# Point defects in crystals that contain palladium: density of states near the Fermi level and change in volume per atom

The table lists the density of states near the Fermi level and change in volume per atom of 10 point defects in crystals that contain palladium, all calculated with PBEsol in VASP.

```
crystal	crystal structure	defect	DOS within 0.4 eV of the Fermi level (states/eV per atom)	change in volume (%)
PdPtGe	Amm2	Pb-doped, cell of 27 atoms	0.224	2.8
PdPt2IrSi4	Pm	25% Ge	0.240	2.3
TiPd2WSi4	P4/mmm	Cd-doped, cell of 32 atoms	0.458	1.7
Pd2Si	P-62m	Ge-doped, cell of 27 atoms	0.212	0.8
PdTe2	CdI2 type	Br-doped, cell of 27 atoms	0.462	0.1
NiPdSi2	Pmc2_1	12.5% Li	0.286	-0.5
Ti2AuPd	Pmm2	12.5% Ga	1.107	-0.5
CaPd3O4	Pm-3n	H-doped, cell of 32 atoms	0.263	-0.7
NbPdSi	Pnma	12.5% Ni	0.572	-1.3
Ca2Pd3Ge	R-3m	12.5% Zr	0.469	-1.3
```

The density of states near the Fermi level ranges from 0.212 states/eV per atom for Ge-doped Pd2Si to 1.107 states/eV per atom for Ti2AuPd with 12.5% Ga. Taken over the whole table, a lower density of states near the Fermi level is mostly found together with a larger change in volume per atom. Compare Br-doped PdTe2 and H-doped CaPd3O4. Although the change in volume per atom of Br-doped PdTe2 is larger (0.1 % against -0.7 %), its density of states near the Fermi level (0.462 states/eV per atom) is higher than the 0.263 states/eV per atom of H-doped CaPd3O4.